This table holds calculated values of the maximum atomic spin moments for 16 crystals that contain vanadium. The calculations were done in VASP at the HSE03 level. The crystal structures used here had been relaxed beforehand with PBEsol. Unlike the other columns, the mean atomic mass needs no calculation of the crystal. The formula fixes it.

\begin{tabular}{lrrr}
\hline
crystal & structure & max. spin moment of an atom (μB) & mean atomic mass (u) \\
\hline
VGe2Sn & P-4m2 & 1.48 & 78.7 \\
VSe & NiAs type & 2.60 & 65.0 \\
TaVO4 & Pmma & 1.79 & 49.3 \\
VW2MoO10 & Cm & 1.22 & 48.2 \\
VWO5 & Amm2 & 0.93 & 45.0 \\
CsVMo2O8 & P-3m1 & 1.70 & 42.0 \\
TaNbV2O8 & Pmm2 & 1.78 & 42.0 \\
V3WO8 & P2/m & 1.38 & 38.7 \\
HfTiV2O8 & Pm & 0.97 & 38.0 \\
Rb2KVF6 & Fm-3m & 1.88 & 37.5 \\
NbVO4 & Pmma & 1.71 & 34.6 \\
VO & rock salt & 2.53 & 33.5 \\
VMnCuO4 & Cmcm & 4.48 & 33.3 \\
V3MoO8 & P2/m & 1.32 & 31.4 \\
TiVO4 & Pmc2\_1 & 1.04 & 27.1 \\
LiVF4 & I4\_1md & 1.86 & 22.3 \\
\hline
\end{tabular}

In this table, the maximum atomic spin moment and the mean atomic mass show no clear relation to each other. For the maximum atomic spin moment, the two extremes are VMnCuO4, at 4.48 μB, and VWO5, at 0.93 μB. If we separate out the 3 crystals that contain tungsten, their maximum atomic spin moment averages 1.18 μB. For the rest, the average is 1.93 μB.